## Crystals that contain nickel and their calculated elastic constant C11, volume per atom and bulk modulus

For 9 crystals that contain nickel, the elastic constant C11, volume per atom and bulk modulus given below were calculated at the MACE-MPA-0 level using MACE 0.3.16.

| crystal | structure | C11 (GPa) | volume per atom (Å³) | bulk modulus (GPa) |
|---|---|---|---|---|
| NiIrRuSi6 | P3m1 | 188.9 | 14.82 | 167.5 |
| TaAl2Ni | Heusler | 168.4 | 14.21 | 151.1 |
| CoNiMoSi6 | I4mm | 189.5 | 13.84 | 161.9 |
| FeCo2Ni4Pd | P-4m2 | 275.9 | 11.71 | 194.5 |
| NiRu2SiGe2 | P3m1 | 241.8 | 13.21 | 201.5 |
| Mn3FeNi12 | Im-3m | 287.4 | 11.37 | 196.8 |
| FeCo2Ni3 | P4mm | 347.5 | 11.12 | 195.2 |
| Al2CoNi3 | P4mm | 208.4 | 11.60 | 156.6 |
| Ni2Ir7 | P-31m | 634.8 | 13.85 | 353.0 |

In general, the elastic constant C11 is higher where the bulk modulus is higher, although the trend is not strict. The tendency does not hold for NiIrRuSi6 and Al2CoNi3. Although NiIrRuSi6 has a higher bulk modulus (167.5 GPa, against 156.6 GPa for Al2CoNi3), its elastic constant C11 of 188.9 GPa is lower than the 208.4 GPa of Al2CoNi3. The comparison of NiRu2SiGe2 with FeCo2Ni3 yields a further exception. Of the two, NiRu2SiGe2 has the higher bulk modulus, 201.5 GPa as opposed to 195.2 GPa. Its elastic constant C11, however, is lower: 241.8 GPa for NiRu2SiGe2 against 347.5 GPa for FeCo2Ni3. Of all entries, the elastic constant C11 is highest for Ni2Ir7, at 634.8 GPa, and lowest for TaAl2Ni, at 168.4 GPa. These results do not indicate whether each crystal can actually be prepared. Some of the crystals exist only in calculations.